Crystals that contain phosphorus: elastic constants C33

We calculated the elastic constants C33 of 15 crystals that contain phosphorus with PBE, using GPAW 26.7.0, and collected the results in the table below. The mean atomic mass column is derived from the formula alone and is not part of the computed results.

| crystal | structure | mean atomic mass (u) | C33 (GPa) |
|---|---|---|---|
| In2AsP | R3m | 83.88 | 105.89 |
| Al3P2N | P3m1 | 26.15 | 223.25 |
| In3Sb2P | I-4m2 | 103.16 | 63.65 |
| BeInP | P4/nmm | 51.60 | 75.74 |
| In2BP3 | I-4m2 | 55.56 | 147.35 |
| Al2SbP | P-4m2 | 51.67 | 96.73 |
| Al2TlP3 | I-4m2 | 58.54 | 101.06 |
| VPO4 | I-4 | 24.32 | 27.70 |
| B2PN | R3m | 16.65 | 601.79 |
| Li3PSe4 | I-42m | 45.96 | 31.42 |
| In3AsP2 | I-4m2 | 80.22 | 82.62 |
| CuPbPF | P4/mmm | 80.18 | 272.53 |
| BaAl2P2 | P6_3/mmc | 50.65 | 122.55 |
| BaCd2AsP | P4mm | 93.61 | 61.56 |
| InP | R-3m | 72.90 | 131.33 |

Comparing the mean atomic mass with the elastic constant C33 across the table shows no clear pattern. For the elastic constant C33, the range runs from 27.70 GPa for VPO4 up to 601.79 GPa for B2PN.